Computed formation energy, net spin moment per atom and volume per atom for crystals that contain chromium

The entries in the table are the formation energy, net spin moment per atom and volume per atom of 10 crystals that contain chromium, computed with PBE in VASP 6.6.1. The mean atomic mass in the table is not a result of the calculations but follows directly from the chemical formula.

| crystal | structure | formation energy (eV/atom) | net moment per atom (μB) | mean atomic mass (u) | volume per atom (Å³) |
|---|---|---|---|---|---|
| CrCoSb4 | Fdd2 | −0.033 | 0.4 | 99.7 | 21.7 |
| Hf2Ta3CrC6 | Cm | −0.614 | 0.2 | 85.3 | 11.3 |
| Nb4CrGe3 | I4/mcm | −0.398 | 0.0 | 80.2 | 16.2 |
| Cr4AlGa3Co8 | R-3m | −0.145 | 0.8 | 57.2 | 11.7 |
| LaZnCrAl3 | Pmma | −0.199 | 0.4 | 56.2 | 19.2 |
| LuCr4Al8 | I4/mmm | −0.207 | 0.0 | 46.1 | 15.3 |
| Cr2Al3Ru2B2 | P4/mmm | −0.393 | 0.0 | 45.4 | 11.7 |
| Cr10Si6B | P-31m | −0.326 | 0.4 | 41.1 | 11.5 |
| Zr3Ti3CrN7 | Cm | −1.502 | 0.2 | 40.5 | 10.7 |
| YCrB3C | Pbam | −0.446 | 0.0 | 30.9 | 9.3 |

If the crystals are compared in pairs, the one with the higher formation energy mostly has the larger volume per atom too. Cr4AlGa3Co8 and Nb4CrGe3 go against this trend. Cr4AlGa3Co8 has the higher formation energy of the two (−0.145 eV/atom against −0.398 eV/atom), yet its volume per atom, 11.7 Å³, is smaller than that of Nb4CrGe3, 16.2 Å³. The highest formation energy in the table belongs to CrCoSb4 (−0.033 eV/atom), the lowest to Zr3Ti3CrN7 (−1.502 eV/atom).

We should keep in mind that volumes from PBE tend to be slightly larger than measured, which makes the densities slightly too low. Calculations of this kind cannot tell us whether all of these crystals can actually be made, and some of them exist only on paper.